## On the minimum direct gaps of crystals that contain nitrogen

We calculated the minimum direct gaps of 7 crystals that contain nitrogen with PBEsol, running SIESTA 5.4.2, and the values are set out in the table below. The crystal structures had been relaxed beforehand with PBE. No calculation was needed for the mean atomic mass, which was obtained from the formula of each crystal.

```
crystal   structure  minimum direct gap (eV)  mean atomic mass (u)
Si3N4         I-43d                    4.004                    20
Al2InBN4         Pm                    2.250                    29
GaAlN2          R3m                    2.587                    31
YSc6InN8       Pmm2                    0.244                    37
YSc2GaN4        R3m                    1.427                    38
Ge3N4         I-43d                    1.466                    39
La4Se3N2       Pnnm                    1.371                    91
```

The values of the minimum direct gap spanned the range between YSc6InN8, with 0.244 eV, and Si3N4, with 4.004 eV. Crystals with a larger minimum direct gap tended to have a lower mean atomic mass. One exception was Ge3N4: its minimum direct gap was larger than that of YSc6InN8 (1.466 eV against 0.244 eV), yet its mean atomic mass, 39 u, was higher than the 37 u of YSc6InN8.